The table below lists the density and band gap of 19 crystals of space group I-4 that contain sulfur, calculated with PBE in VASP.

```
crystal    density (g/cm³)  band gap (eV)
InTlCu2S4              5.3           0.00
GaTlCu2S4              5.2           0.00
PtWS4                  5.1           0.00
BPS4                   2.4           2.40
GaCuBS4                3.6           0.00
BeSO4                  2.4           6.93
AlGaAu2S4              6.0           0.30
WSnS4                  3.6           0.79
Cu2HgSnS4              5.4           0.00
Li2AlBS4               2.1           3.13
ZnIn2S4                4.0           1.57
AlGaHg2S4              5.2           0.00
AlGaAg2S4              4.2           1.40
VCrS4                  2.5           0.00
Cu2HgSiS4              5.1           0.65
SiSnS4                 2.9           2.25
MgCu2SnS4              3.9           0.29
MgSO4                  1.9           5.54
HfWS4                  5.1           0.00
```

By and large, band gap decreases as density increases across these crystals. Compare Cu2HgSiS4 with VCrS4. The density of Cu2HgSiS4 is higher (5.1 g/cm³ against 2.5 g/cm³), yet its band gap (0.65 eV) is larger than that of VCrS4 (0.00 eV). Another departure from the trend involves AlGaAu2S4 and PtWS4. Although the density of AlGaAu2S4 is higher (6.0 g/cm³ versus 5.1 g/cm³), its band gap of 0.30 eV is larger than the value of 0.00 eV for PtWS4.

Calculations of this kind do not show whether all of these crystals can be made, and some exist only on paper.